Listed below are the band gap, ionisation energy and electron affinity of 12 films with (11-20) faces, each computed at the SCAN level with VASP. Structural relaxation had been carried out beforehand with r2SCAN, and those structures were used without change.

\begin{tabular}{lrrrrr}
\hline
crystal & crystal structure & film & band gap (eV) & ionisation energy (eV) & electron affinity (eV) \\
\hline
Cd2TeSe(11-20) & P3m1 & 8.9 Å & 1.8 & 5.81 & 4.0 \\
Cd2HgTe2Se(11-20) & P3m1 & 4.5 Å & 1.8 & 5.53 & 3.8 \\
Si4GeSn(11-20) & P3m1 & 6.1 Å, H-capped & 1.7 & 4.98 & 3.3 \\
CdTe(11-20) & wurtzite & 13.8 Å & 1.6 & 5.55 & 3.9 \\
NaBeAs(11-20) & P6\_3/mmc & 5.7 Å & 1.6 & 4.66 & 3.1 \\
Ba2PCl(11-20) & R-3m & 9.2 Å & 1.5 & 3.03 & 1.5 \\
YH2Cl(11-20) & P6/mmm & 15.2 Å & 1.4 & 4.80 & 3.4 \\
In2AsP(11-20) & R3m & 8.5 Å & 1.3 & 5.26 & 4.0 \\
ZnCdO2(11-20) & R3m & 6.9 Å & 1.1 & 5.86 & 4.7 \\
Cs2O(11-20) & R-3m & 8.2 Å & 1.0 & 2.02 & 1.0 \\
HgSe(11-20) & wurtzite & 8.9 Å & 1.0 & 5.62 & 4.7 \\
KSn2AsBr2(11-20) & P-6m2 & 8.3 Å & 0.8 & 4.27 & 3.5 \\
\hline
\end{tabular}

The ionisation energy ranged from 2.02 eV for Cs2O(11-20) to 5.86 eV for ZnCdO2(11-20). The ionisation energy tended to be higher where the electron affinity was larger, with some exceptions. Compared with Si4GeSn(11-20), KSn2AsBr2(11-20) had a larger electron affinity (3.5 eV against 3.3 eV) but a lower ionisation energy (4.27 eV against 4.98 eV), contrary to the trend. A mean ionisation energy of 5.69 eV was found for the 4 crystals that contain cadmium, against 4.33 eV for the others.